Volume per atom and refractive index of 6 crystals of three elements, from PBE calculations in VASP. The mean atomic mass is not calculated but taken from the formula.

```
crystal      structure  volume per atom (Å³)  mean atomic mass (u)  long-wavelength refractive index
LiMgN     half-Heusler                10.412                    15                             2.248
Sc2Ti2O7         Fd-3m                10.952                    27                             2.569
YTaO4             Cmmm                13.529                    56                             2.198
Si2SnO6             C2                14.885                    30                             1.659
YCuO2         P6_3/mmc                15.637                    46                             2.207
Na3PS4         P-42_1c                21.921                    29                             2.019
```

The largest volume per atom belongs to Na3PS4 at 21.921 Å³, the smallest volume per atom to LiMgN at 10.412 Å³. Volume per atom tends to fall as refractive index rises in this table. For Sc2Ti2O7 the refractive index is higher than for LiMgN (2.569, 2.248), but the volume per atom is larger (10.952 Å³, 10.412 Å³).